I calculated the lattice parameter b and lattice parameter a of 16 crystals of space group P2/m that contain nitrogen with MACE-MPA-0, using MACE 0.3.16, and collected the results in the following table.

| crystal | b (Å) | a (Å) |
|---|---|---|
| Y6ScInN8 | 3.4326 | 5.95 |
| Y6ScGaN8 | 3.3889 | 5.95 |
| Y2ScInN4 | 3.3826 | 5.79 |
| Y6ScAlN8 | 3.3797 | 5.87 |
| YScInN3 | 3.3613 | 5.82 |
| Y6ScBN8 | 3.2894 | 6.08 |
| Hf2TiWN4 | 3.1551 | 5.30 |
| Hf2VN3 | 3.1422 | 5.45 |
| Zr3Ti3V2C4N4 | 3.1352 | 5.43 |
| ScAlGaInN4 | 3.1273 | 5.35 |
| Hf2TiVN4 | 3.1231 | 5.28 |
| ScAlGa2N4 | 3.0654 | 5.22 |
| Ti3Nb5N8 | 3.0475 | 5.42 |
| Al2GaInN4 | 3.0413 | 5.26 |
| Ti6CN5 | 3.0090 | 5.20 |
| NbCrMo2N4 | 2.8410 | 4.95 |

At the top end, the lattice parameter a of Y6ScBN8 was 6.08 Å. At the bottom end was NbCrMo2N4, with a lattice parameter a of 4.95 Å. I found that a larger lattice parameter b usually went together with a larger lattice parameter a. Y2ScInN4 and Y6ScBN8 went against this. With 3.3826 Å, Y2ScInN4 had a larger lattice parameter b than Y6ScBN8, which had 3.2894 Å. Even so, the lattice parameter a of Y2ScInN4, 5.79 Å, was smaller than that of Y6ScBN8, 6.08 Å. Averaged over the 6 crystals that contain yttrium, the lattice parameter a was 5.91 Å. For the other crystals it was 5.29 Å.